For 16 sheets that contain antimony, the effective hole mass and mean nearest-neighbour distance were calculated with r2SCAN, using VASP 6.6.1, and are collected in the following table.

| crystal | hole mass (mₑ) | mean nearest-neighbour distance (Å) |
|---|---|---|
| ScBiSb2S6 | 0.97 | 2.5683 |
| ScSbSe3 | 0.42 | 2.7298 |
| Sn2SbPCl2 | 0.17 | 2.4362 |
| ScBi2SbTe6 | 0.93 | 2.9690 |
| BiSbTe3 | 0.41 | 3.0648 |
| InBi2SbTe6 | 0.52 | 3.0190 |
| YSnSbS4 | 0.37 | 2.7466 |
| Sb2TeSe2 | 0.67 | 2.8794 |
| ScGe2SbS5 | 0.51 | 2.6348 |
| GaSnSbS4 | 0.38 | 2.6437 |
| ScBiSb2Se6 | 0.96 | 2.7329 |
| GaBi2SbTe6 | 0.44 | 2.9117 |
| ScBiSb2Te6 | 0.78 | 2.9632 |
| Bi2Sb2Te4SeS | 0.48 | 2.9240 |
| SbPO4 | 1.48 | 1.6082 |
| BiSb3Te3Se3 | 0.50 | 2.8933 |

In this table, the effective hole mass does not follow the mean nearest-neighbour distance in any clear way. Similar values of mean nearest-neighbour distance, 2.7298 Å for ScSbSe3 and 2.7329 Å for ScBiSb2Se6, go here with clearly different effective hole masses: 0.42 mₑ and 0.96 mₑ.